Using the unnamed code, the band gap and maximum atomic spin moment of 10 crystals of space group C2/m that contain oxygen were calculated with HSE06. The results are set out in the table below. The crystal structures had been relaxed beforehand with another method, PBEsol. Note the difference in kind: the mean atomic mass comes from the formula, not from the calculations.

```
crystal     band gap (eV)  max. spin moment of an atom (μB)  mean atomic mass (u)
BaMoP2O8              1.2                              1.07                  35.3
Na2Cu2MoO6            3.1                              0.71                  33.2
Ca2Mn3O8              3.4                              2.63                  28.7
Na2Cu2WO6             3.6                              0.72                  41.2
Ca2TiMn2O8            3.6                              2.58                  28.1
Na2Cu2TeO6            3.8                              0.73                  36.1
Mg3MnO4               3.9                              4.21                  24.0
Ca2Ti2MnO8            4.1                              2.61                  27.6
GdGaO3                4.3                              6.87                  55.0
Er2Si2O7              6.3                              2.97                  45.7
```

By and large, band gap and maximum atomic spin moment rise together in this table, with a larger band gap usually meaning a larger maximum atomic spin moment. An exception is Na2Cu2TeO6: its band gap is larger than that of Ca2Mn3O8 (3.8 eV against 3.4 eV), yet its maximum atomic spin moment is smaller (0.73 μB against 2.63 μB). Of all the crystals listed, Er2Si2O7 has the largest band gap (6.3 eV) and BaMoP2O8 the smallest (1.2 eV).